The table lists the elastic constant C12 and density of 11 crystals that contain selenium. All values were calculated with PBEsol in VASP 6.6.1.

```
crystal      structure  C12 (GPa)  density (g/cm³)
Na3VSe4          I-43m       14.9            3.792
Na3AsSe4         I-43m       15.2            3.942
NaCuSe          P4/nmm       16.7            4.975
ScCuSe2           R-3m       27.3            4.543
Mg3Se2S          I-4m2       30.4            2.924
Zn2BeSe3         I-4m2       31.0            5.084
Hg4Se3S          P-4m2       33.5            7.909
ZnHgSe2         P6_3mc       44.0            6.878
ZnSe3C            R-3c       49.0            5.260
Hg6SeS5           P3m1       51.2            7.655
Ag2Se     antifluorite       72.7            7.852
```

Where the elastic constant C12 was higher, the density was mostly higher too. Not every pair followed it. Mg3Se2S had a higher elastic constant C12 than Na3AsSe4 (30.4 GPa against 15.2 GPa), but a density of 2.924 g/cm³, which was lower than the 3.942 g/cm³ of Na3AsSe4. The 3 crystals that contain mercury had a mean density of 7.481 g/cm³, the others one of 4.796 g/cm³.